Listed here are 9 crystals of space group R3m with their minimum optical phonon frequency, band gap, density and maximum zone-centre phonon frequency without LO shift, each obtained from a PBE calculation in GPAW.

| crystal | min. optical phonon at Γ (cm⁻¹) | band gap (eV) | density (g/cm³) | max. phonon at Γ, no LO shift (cm⁻¹) |
|---|---|---|---|---|
| CdHgTeSe | 27 | 0.00 | 6.51 | 148.91 |
| In2TeC | 56 | 0.00 | 6.02 | 481.34 |
| Cu3AgSO | 57 | 1.06 | 5.57 | 542.22 |
| ZnCdO2 | 63 | 0.00 | 6.03 | 513.57 |
| AlInP2 | 79 | 1.41 | 3.60 | 409.66 |
| Ge3C | 81 | 0.00 | 5.33 | 608.94 |
| TaGaC2 | 117 | 0.63 | 8.22 | 764.84 |
| NbGaC2 | 130 | 0.45 | 5.61 | 745.06 |
| VGaC2 | 154 | 0.58 | 4.83 | 781.53 |

Among these crystals, VGaC2 has the highest minimum optical phonon frequency (154 cm⁻¹) and CdHgTeSe the lowest (27 cm⁻¹). With some exceptions, the crystals whose maximum zone-centre phonon frequency without LO shift is higher also show a higher minimum optical phonon frequency. Against this trend, Cu3AgSO has a higher maximum zone-centre phonon frequency without LO shift than AlInP2 (542.22 cm⁻¹ and 409.66 cm⁻¹), but its minimum optical phonon frequency of 57 cm⁻¹ is lower than the 79 cm⁻¹ of AlInP2. For VGaC2 154 cm⁻¹, NbGaC2 130 cm⁻¹, TaGaC2 117 cm⁻¹, the minimum optical phonon frequency decreases steadily as one element moves down its group.